Formation energy and longitudinal speed of sound for a set of crystals that contain rubidium

The table lists formation energy and longitudinal speed of sound for 13 crystals that contain rubidium. All values were calculated with PET-OMat-S+D3(BJ) in UPET.

```
crystal              formation energy (eV/atom)  longitudinal speed of sound (km/s)
RbKLa2S4 (C2/m)                           −2.03                                4.32
Rb2ICl (P4/mmm)                           −1.94                                2.61
RbKLa2Se4 (C2/m)                          −1.83                                3.65
CsRbPb2Cl6 (Pmn2_1)                       −1.79                                2.55
Rb2SnBr6 (Fm-3m)                          −1.51                                2.39
CsRbPb2I6 (Pmn2_1)                        −1.31                                2.10
Rb2Au2ICl5 (P1)                           −1.20                                2.14
RbIn2AgBr8 (P-1)                          −1.13                                2.69
Rb2Au2I3Cl3 (P1)                          −1.08                                1.73
CsRbK2Se6 (Cm)                            −0.83                                2.69
RbKSe3 (Cm)                               −0.83                                2.83
Rb4CdAsP (R3m)                            −0.33                                2.65
Rb4PdPtC4 (C2/m)                          −0.02                                3.64
```

No clear trend links longitudinal speed of sound to formation energy in this set. RbKLa2Se4 and Rb4PdPtC4 have nearly the same longitudinal speed of sound, 3.65 km/s and 3.64 km/s, but clearly different formation energies, −1.83 eV/atom and −0.02 eV/atom. Averaged over the 4 crystals that contain iodine, the longitudinal speed of sound is 2.15 km/s. The remaining crystals average 3.05 km/s. Longitudinal speed of sound ranges from 1.73 km/s for Rb2Au2I3Cl3 up to 4.32 km/s for RbKLa2S4.